# Electron affinity, minimum direct gap and ionisation energy calculated for films that contain cadmium

Using VASP with HSE06, we calculated the electron affinity, minimum direct gap and ionisation energy of 14 films that contain cadmium. The table summarizes the values. Structural relaxation was done in advance with PBE, and these calculations start from the relaxed structures.

| crystal | crystal structure | film | electron affinity (eV) | minimum direct gap (eV) | ionisation energy (eV) |
|---|---|---|---|---|---|
| CdPbTe2(10-10) | R-3m | 7.8 Å | 3.94 | 1.4 | 5.3 |
| Zn4CdTe5(100) | I-4m2 | 8.9 Å | 3.34 | 2.4 | 5.7 |
| ZnCdTe2(11-20) | P3m1 | 9.0 Å | 3.40 | 2.5 | 5.9 |
| MgCd2Te3(11-20) | P3m1 | 9.3 Å | 3.54 | 2.5 | 6.0 |
| Cd5Te3Se2(010) | Cm | 9.1 Å | 3.88 | 2.1 | 6.0 |
| CdSe(110) | zinc blende | 10.9 Å | 4.17 | 2.1 | 6.3 |
| Cd2TeSe(11-20) | P3m1 | 4.5 Å | 3.32 | 2.9 | 6.3 |
| CdHgS2(11-20) | R3m | 8.4 Å | 4.41 | 2.0 | 6.4 |
| Cd3SeS2(11-20) | P3m1 | 6.4 Å | 3.83 | 2.6 | 6.4 |
| CdZnS2(10-10) | P6_3mc | 3.5 Å | 3.29 | 3.1 | 6.4 |
| Mg2ZnCdO4(010) | Cm | 5.1 Å | 3.41 | 3.2 | 6.6 |
| Cs2CdCl4(100) | I4/mmm | 10.8 Å | 2.39 | 4.9 | 6.8 |
| Cs2CdF4(001) | I4/mmm | 14.9 Å | 1.07 | 6.5 | 6.9 |
| CdSO4(100) | Pmn2_1 | 6.6 Å | 4.18 | 5.0 | 8.9 |

The ionisation energy and the minimum direct gap mostly move in the same direction. A crystal with a higher ionisation energy usually also has a larger minimum direct gap. Comparing CdHgS2(11-20) with ZnCdTe2(11-20) shows an exception. The ionisation energy of CdHgS2(11-20) is higher (6.4 eV against 5.9 eV), while its minimum direct gap is smaller (2.0 eV against 2.5 eV). Taking the 6 crystals that contain tellurium as one group, their mean ionisation energy is 5.9 eV. The remaining crystals have a mean of 6.8 eV.